### Volume per atom, longitudinal speed of sound, shear modulus and elastic constant C44 of crystals that contain sulfur

Given below: volume per atom, longitudinal speed of sound, shear modulus and elastic constant C44 of 13 crystals that contain sulfur. All values were calculated with MACE-MPA-0, using MACE.

```
crystal	volume per atom (Å³)	longitudinal speed of sound (km/s)	shear modulus (GPa)	C44 (GPa)
Cd5TeSe2S2 (I-4m2)	29.75	3.464	13.8	21.2
CdHgSeS (P3m1)	28.64	3.169	13.7	11.6
CdS (wurtzite)	26.32	3.940	14.7	12.8
CdS (zinc blende)	26.30	3.926	14.2	23.6
BeHg2SeS2 (P3m1)	23.27	3.265	13.9	10.4
Hg2SeS (R-3m)	23.26	3.034	18.2	17.8
MgZn4SeS4 (R3m)	21.54	5.135	27.4	23.1
Sr2TiOsS6 (I4/m)	20.96	4.876	27.3	19.1
MgHg3S2O2 (P3m1)	20.78	3.224	13.8	10.0
Zn3Be2Se4S (R3m)	20.62	4.836	30.8	27.5
ScBS3 (R-3c)	19.27	6.649	30.7	29.1
ZnBeS2 (P3m1)	17.34	6.296	39.1	32.1
CoBiSO2 (P4mm)	15.99	3.796	26.1	12.8
```

Longitudinal speed of sound: maximum 6.649 km/s (ScBS3), minimum 3.034 km/s (Hg2SeS). The longitudinal speed of sound tends to be higher where the shear modulus is higher.

Counterexample: Hg2SeS and Cd5TeSe2S2. Shear modulus: 18.2 GPa and 13.8 GPa. Longitudinal speed of sound: 3.034 km/s and 3.464 km/s. So Hg2SeS has the higher shear modulus and yet the lower longitudinal speed of sound. Zn3Be2Se4S and ScBS3 have nearly the same shear modulus (30.8 GPa and 30.7 GPa) but clearly different longitudinal speeds of sound: 4.836 km/s and 6.649 km/s.